Crystals of space group Pm that contain tin: volume per atom, density of states near the Fermi level and formation energy

The table lists volume per atom, density of states near the Fermi level and formation energy for 12 crystals of space group Pm that contain tin, calculated with PBE in CP2K 2026.2. The column for mean atomic mass is derived from the composition alone.

| crystal | mean atomic mass (u) | volume per atom (Å³) | DOS within 0.2 eV of the Fermi level (states/eV per atom) | formation energy (eV/atom) |
|---|---|---|---|---|
| Ag2AuSn | 132.9 | 19.6 | 0.29 | -0.0383 |
| In3Ag2AuSn2 | 124.3 | 24.7 | 0.36 | -0.0358 |
| Cd3HgPd3Sn | 122.0 | 19.4 | 0.34 | -0.2298 |
| In3Ag3SnSb | 113.6 | 25.1 | 0.38 | 0.0402 |
| Ag2PdSn | 110.2 | 18.6 | 0.40 | -0.1404 |
| In3CuAg2Sn2 | 107.6 | 23.8 | 0.38 | 0.0594 |
| In3CoAg2Sn2 | 107.1 | 22.6 | 0.56 | 0.1196 |
| CuAg2Sn | 99.5 | 18.3 | 0.29 | 0.0587 |
| Ni3PtSi2Sn2 | 83.1 | 15.7 | 0.31 | -0.3397 |
| Ni3Cu3Sn2 | 75.5 | 14.0 | 0.55 | -0.0012 |
| Ni3PdSi2Sn2 | 72.0 | 15.9 | 0.50 | -0.2983 |
| Ti2V2Si3Sn | 50.1 | 15.6 | 0.74 | -0.3332 |

On the whole, mean atomic mass follows volume per atom. Entries with a larger volume per atom mostly show a higher mean atomic mass. Compare In3Ag3SnSb (volume per atom 25.1 Å³, mean atomic mass 113.6 u) with Ag2AuSn (volume per atom 19.6 Å³, mean atomic mass 132.9 u). Here the crystal with the larger volume per atom has the lower mean atomic mass. Of the crystals in the table, 4 contain indium. Their mean volume per atom is 24.1 Å³, compared with 17.1 Å³ for the others.